The table below lists bulk modulus, mean nearest-neighbour distance and Young's modulus for 16 crystals of space group I4/mmm. All values were calculated with MACE-MPA-0 in MACE 0.3.16.

| crystal | bulk modulus (GPa) | mean nearest-neighbour distance (Å) | Young's modulus (GPa) |
|---|---|---|---|
| Mg4ZnO5 | 153.2 | 2.12 | 248 |
| Sc2GaInN4 | 184.3 | 2.20 | 279 |
| Mn5Fe3 | 154.4 | 2.46 | 228 |
| ThCo2Si2 | 150.5 | 2.48 | 206 |
| Co4Pd | 192.1 | 2.48 | 240 |
| Co2Cu2Ru | 186.1 | 2.50 | 195 |
| LaFe2As2 | 122.3 | 2.50 | 116 |
| TiMn4Al8 | 98.6 | 2.55 | 173 |
| Fe2Ni3Pt2 | 195.0 | 2.57 | 216 |
| ScGa4Mo2 | 141.2 | 2.63 | 156 |
| Fe12PdPt3 | 160.1 | 2.63 | 122 |
| BaRu2Bi2 | 62.6 | 2.85 | 79 |
| La2P | 63.6 | 3.05 | 88 |
| In4Ag3 | 41.5 | 3.05 | 17 |
| Y2Al5In | 67.9 | 3.06 | 121 |
| Y2InTl5 | 49.8 | 3.36 | 60 |

The mean nearest-neighbour distance of Y2InTl5 is the largest in the set (3.36 Å). The mean nearest-neighbour distance of Mg4ZnO5 is the smallest (2.12 Å). Sorting by Young's modulus roughly reverses the order by mean nearest-neighbour distance. A higher Young's modulus mostly means a smaller mean nearest-neighbour distance. Compare ScGa4Mo2 and LaFe2As2. Young's modulus: 156 GPa and 116 GPa. Mean nearest-neighbour distance: 2.63 Å and 2.50 Å. So ScGa4Mo2 has the higher Young's modulus but the larger mean nearest-neighbour distance. Compare also Y2Al5In with BaRu2Bi2. The Young's modulus is higher for Y2Al5In (121 GPa) than for BaRu2Bi2 (79 GPa). The mean nearest-neighbour distance does not follow. It is larger for Y2Al5In (3.06 Å) than for BaRu2Bi2 (2.85 Å).